Maximum shift of a host atom and outward shift of the neighbours of nitrogen vacancies in crystals that contain nitrogen

Using r2SCAN in VASP, the maximum shift of a host atom and outward shift of the neighbours were calculated for 16 nitrogen vacancies in crystals that contain nitrogen, and the results are tabulated below.

```
crystal	crystal structure	defect	max. shift of a host atom (Å)	mean outward shift of neighbours (Å)
Si3Ge3N8	R-3m	N vacancy (next to 3 Ge and 1 Si), cell of 27 atoms	0.030	0.002
Al4Ga2As3N3	P3m1	N vacancy (next to 4 Al), cell of 35 atoms	0.551	0.056
YSc2In3N6	Cm	N vacancy (next to 3 In, 2 Sc and 1 Y), cell of 23 atoms	0.122	0.024
Ca2BrN	R-3m	N vacancy, cell of 27 atoms	0.152	0.150
NaTaN2	R-3m	N vacancy, cell of 27 atoms	0.163	0.155
TaW2CN2	P3m1	N vacancy (next to 3 Ta and 3 W), cell of 23 atoms	0.053	-0.011
Sc2AlInN4	P-4m2	N vacancy (next to 2 In and 2 Sc), cell of 31 atoms	0.162	-0.109
Zr2HfTiN4	Pmm2	N vacancy (site 2 of 4), cell of 31 atoms	0.073	0.029
ZrHf4N5	I4/m	N vacancy (next to 4 Hf and 2 Zr), cell of 29 atoms	0.040	-0.004
Al6As3PN2	P31m	N vacancy, cell of 35 atoms	0.528	0.039
AlBN2	R3m	N vacancy (site 1 of 4), cell of 31 atoms	0.077	-0.034
Hf3CN2	P-3m1	N vacancy, cell of 23 atoms	0.038	0.030
Zr2Hf3N5	R-3m	N vacancy (site 3 of 3), cell of 29 atoms	0.049	0.035
Zr2Hf2CN3	R-3m	N vacancy (next to 6 Zr), cell of 31 atoms	0.052	0.051
RuMoN2	P6_3/mmc	N vacancy, cell of 31 atoms	0.182	-0.039
Y2Sc2AlN5	Cm	N vacancy (next to 1 Al), cell of 29 atoms	0.108	0.107
```

In this table the maximum shift of a host atom and the outward shift of the neighbours show no clear relation.